# Calculated elastic constant C13, bulk modulus, elastic constant C11 and elastic constant C33 of crystals of space group R3m that contain arsenic

The table summarizes PET-OMat-S results from UPET 0.3.1 for the elastic constant C13, bulk modulus, elastic constant C11 and elastic constant C33 of 9 crystals of space group R3m that contain arsenic.

<table>
<tr><th>crystal</th><th>C13 (GPa)</th><th>bulk modulus (GPa)</th><th>C11 (GPa)</th><th>C33 (GPa)</th></tr>
<tr><td>TiNbAsC</td><td>141.00</td><td>176.3</td><td>272</td><td>254.3</td></tr>
<tr><td>GaB3SbAs3</td><td>38.65</td><td>94.9</td><td>200</td><td>192.8</td></tr>
<tr><td>Al3Ga2AsP4</td><td>36.16</td><td>76.2</td><td>146</td><td>156.1</td></tr>
<tr><td>Li2Zn2AsP</td><td>23.53</td><td>59.0</td><td>126</td><td>132.8</td></tr>
<tr><td>Ga3In4AsP6</td><td>32.13</td><td>61.7</td><td>111</td><td>130.4</td></tr>
<tr><td>In4AsP2N</td><td>36.20</td><td>61.3</td><td>100</td><td>127.5</td></tr>
<tr><td>GaIn4As3P2</td><td>28.16</td><td>53.2</td><td>95</td><td>108.2</td></tr>
<tr><td>Al2In3SbAs4</td><td>28.76</td><td>50.0</td><td>86</td><td>100.0</td></tr>
<tr><td>Al2In3Sb4As</td><td>23.10</td><td>42.4</td><td>74</td><td>84.1</td></tr>
</table>

Broadly, crystals with a higher bulk modulus also tend to have a higher elastic constant C33. Ga3In4AsP6 does not fit this tendency: its bulk modulus is higher than that of Li2Zn2AsP (61.7 GPa against 59.0 GPa), yet its elastic constant C33 is lower (130.4 GPa against 132.8 GPa).